Crystals that contain oxygen: mean nearest-neighbour distance and density

For 12 crystals that contain oxygen we have calculated the mean nearest-neighbour distance and density with PET-MAD-S 1.6, using UPET, and the results are collected in the following table. The mean atomic mass needs no calculation of this kind, since the formula determines it.

\begin{tabular}{lrrrr}
\hline
crystal & structure & mean nearest-neighbour distance (Å) & density (g/cm³) & mean atomic mass (u) \\
\hline
Zr3WO8 & P1 & 2.07 & 7.14 & 49 \\
MgZnO2 & P-3m1 & 2.11 & 5.31 & 30 \\
La3Ti2AlO9 & P4/mmm & 2.08 & 6.46 & 46 \\
Ge4PbO9 & C2 & 1.81 & 5.97 & 46 \\
CrMoO6 & P4/mmm & 1.83 & 3.99 & 30 \\
GaInBi2O6 & P-6m2 & 2.09 & 8.10 & 70 \\
ZrHfO4 & Pmmn & 2.06 & 8.24 & 56 \\
GeSnO4 & P6\_3mc & 1.75 & 2.91 & 43 \\
HfGeO4 & Cmmm & 1.93 & 7.99 & 53 \\
ZrHfTi2O8 & C222 & 1.98 & 5.34 & 41 \\
NbGaO4 & C2/m & 1.88 & 5.03 & 38 \\
MgTi2ZnO6 & R3 & 1.90 & 4.56 & 28 \\
\hline
\end{tabular}

The density spans a range from 2.91 g/cm³ for GeSnO4 up to 8.24 g/cm³ for ZrHfO4. As a broad tendency, the crystals with the higher density are also those with the higher mean atomic mass, but the tendency admits exceptions.

MgZnO2 is an exception: its density is higher than that of GeSnO4 (5.31 g/cm³ against 2.91 g/cm³), yet its mean atomic mass is lower, 30 u against 43 u. The lower density of GeSnO4 compared with MgZnO2 comes from the space its atoms occupy. The volume per atom is 24.320 Å³ for GeSnO4 and 9.506 Å³ for MgZnO2, and this outweighs the heavier atoms of GeSnO4, since density is mean atomic mass over volume per atom. Among the 3 crystals that contain hafnium, the mean density is 7.19 g/cm³. The remaining crystals have a mean of 5.50 g/cm³.